### Computed outward shift of the neighbours, maximum shift of a host atom, gap between filled and empty levels and defect formation energy across tellurium vacancies

The table lists the outward shift of the neighbours, maximum shift of a host atom, gap between filled and empty levels and defect formation energy of 11 tellurium vacancies, calculated with r2SCAN in VASP.

```
crystal     crystal structure                                                       defect  mean outward shift of neighbours (Å)  max. shift of a host atom (Å)  gap between filled and empty levels (eV)  defect formation energy (eV)
TeO2                 P4_12_12                                 Te vacancy, cell of 23 atoms                                   0.4                          1.176                                       1.9                          5.57
ZnCd4Te5                  R3m                   Te vacancy (site 2 of 5), cell of 29 atoms                                  -0.4                          0.823                                       1.1                          2.84
GeTe                      R3m                                 Te vacancy, cell of 31 atoms                                  -0.3                          0.805                                       0.4                          2.39
Al2TeSe                     –                          Te vacancy, sheet, cell of 35 atoms                                  -0.4                          0.465                                       1.3                          2.41
MgTe                 wurtzite                                 Te vacancy, cell of 35 atoms                                  -0.4                          0.465                                       1.9                          4.12
Mg2ZnTe2S                P3m1                  Te vacancy (next to 4 Mg), cell of 23 atoms                                  -0.3                          0.379                                       0.7                          3.65
KInTe2                 I4/mcm                                 Te vacancy, cell of 31 atoms                                  -0.3                          0.367                                       1.1                          2.23
Bi2Sb2Te5S                  –            Te vacancy (site 3 of 5), sheet, cell of 19 atoms                                  -0.1                          0.289                                       0.5                          1.33
BiSbTe2Se                   –            Te vacancy (site 4 of 4), sheet, cell of 19 atoms                                  -0.1                          0.262                                       0.4                          1.31
BiSbTe3                     –  Te vacancy (next to 4 Bi and 2 Sb), sheet, cell of 19 atoms                                  -0.1                          0.234                                       0.2                          1.96
WTeSe                       –                          Te vacancy, sheet, cell of 35 atoms                                  -0.1                          0.232                                       1.2                          2.01
```

The maximum shift of a host atom and the defect formation energy mostly rise together across the table. The tendency fails for the Te vacancy in GeTe and the Te vacancy in Mg2ZnTe2S. Although the Te vacancy in GeTe has the larger maximum shift of a host atom, 0.805 Å against 0.379 Å, its defect formation energy of 2.39 eV is lower than the 3.65 eV of the Te vacancy in Mg2ZnTe2S. A mean defect formation energy of 1.53 eV holds for the 3 crystals that contain antimony. The remaining ones average 3.15 eV. The Te vacancy in TeO2 has the highest defect formation energy, 5.57 eV, while the Te vacancy in BiSbTe2Se has the lowest, 1.31 eV. The energies describe neutral defects, with atoms exchanged with the pure elements.